### Point defects in crystals that contain sodium and their distance to the site's neighbours and change in volume per atom

The table we put together listed the distance to the site's neighbours and change in volume per atom of 13 point defects in crystals that contain sodium, all calculated with PBEsol in VASP.

```
crystal     crystal structure                      defect  mean distance to neighbours (Å)  change in volume (%)
NaSnSb                 P6_3mc  Te-doped, cell of 24 atoms                            3.219                 1.220
K2NaCl3                 P-3m1  Rb-doped, cell of 24 atoms                            3.164                 1.338
BaNa2S2                 P-3m1  Se-doped, cell of 30 atoms                            3.031                 0.975
NaCu2             cubic Laves  Pb-doped, cell of 24 atoms                            2.986                 0.199
K3NaS2O8                P-3m1  Cs-doped, cell of 42 atoms                            2.779                 3.256
NaLuS2                   R-3m   N-doped, cell of 28 atoms                            2.651                −2.258
NaRhO2                   R-3m                    14.3% Ca                            2.357                 0.879
BaNaSrClO6              F-43m  Ca-doped, cell of 40 atoms                            2.230                 1.757
NaLiTaNbO6                 R3  Mn-doped, cell of 40 atoms                            2.224                 0.354
NaSn2BiO6                  R3  In-doped, cell of 30 atoms                            2.178                 0.757
Na2LiF4                spinel                      25% In                            2.097                −0.031
NaLiGeTeO6                 R3  Sn-doped, cell of 40 atoms                            2.070                 2.152
Na2MgC2O6                 R-3  Si-doped, cell of 44 atoms                            1.573                 2.083
```

Here change in volume per atom did not follow distance to the site's neighbours in either direction in any clear way. Averaged over the 7 crystals that contain oxygen, the change in volume per atom came to 1.605 %, and over the rest to 0.240 %. Cs-doped K3NaS2O8 stood out with the largest change in volume per atom of the set, 3.256 %, and N-doped NaLuS2 with the smallest change in volume per atom, −2.258 %.